### Calculated minimum direct gaps of crystals that contain silicon

I calculated the minimum direct gaps of 11 crystals that contain silicon with PBE, using GPAW, and collected the results in the table below. I took the crystal structures as relaxed with LDA and did not relax them again. The mean atomic mass follows from the chemical formula alone, so it is not a computed result.

```
crystal,structure,mean atomic mass (u),minimum direct gap (eV)
Sr4SiIBr3,P-43m,83,0.257
AgAuHgSiS4,I-4,83,0.311
Ca4SiIBr3,P-43m,62,0.564
Y2Ni2SiTe,R3m,75,0.765
HfSiO4,Cmmm,45,1.957
SiO2,fluorite,20,2.051
Si3N4,Fd-3m,20,3.496
ScTaSi2O8,I-4m2,34,4.102
TaAlSi2O8,I-4m2,33,4.486
Si2GeO6,C222,25,4.893
SiO2,P3_221,20,6.316
```

Most crystals with a higher mean atomic mass come out with a smaller minimum direct gap. Against this tendency, the minimum direct gap of TaAlSi2O8 (4.486 eV) is larger than that of SiO2 (fluorite) (2.051 eV), although TaAlSi2O8 has a higher mean atomic mass (33 u against 20 u). The 6 crystals that contain oxygen have a mean minimum direct gap of 3.967 eV, the others one of 1.079 eV. Calculations of this kind do not show whether all of these crystals can be made, and some of them exist only on paper.